The density of states near the Fermi level, volume per atom and band gap tabulated here were calculated for 9 crystals that contain aluminium. The calculations used rSCAN and were run in VASP.

```
crystal              DOS within 0.2 eV of the Fermi level (states/eV per atom)  volume per atom (Å³)  band gap (eV)
LaAl2 (cubic Laves)                                                        0.6                  22.4           0.00
Al3AgSn (Cm)                                                               0.4                  18.7           0.00
AlGaAsN (Pmm2)                                                             0.1                  16.0           0.00
TiAl3 (I4/mmm)                                                             0.4                  15.6           0.00
Al5CuRh2 (Pm)                                                              0.3                  14.0           0.00
Al5Ni2Cu (Pm)                                                              0.3                  13.2           0.00
Al2NiRh (Heusler)                                                          0.6                  12.6           0.00
AlNi (CsCl type)                                                           0.4                  11.7           0.00
Al2SnPbO6 (P4/mmm)                                                         0.2                  10.2           0.00
```

Of the crystals listed, LaAl2 has the largest volume per atom, at 22.4 Å³, and Al2SnPbO6 the smallest volume per atom, at 10.2 Å³. The density of states near the Fermi level and the volume per atom do not appear to be related in any consistent way here. The 3 crystals that contain nickel have a mean volume per atom of 12.5 Å³, against 16.1 Å³ for the rest.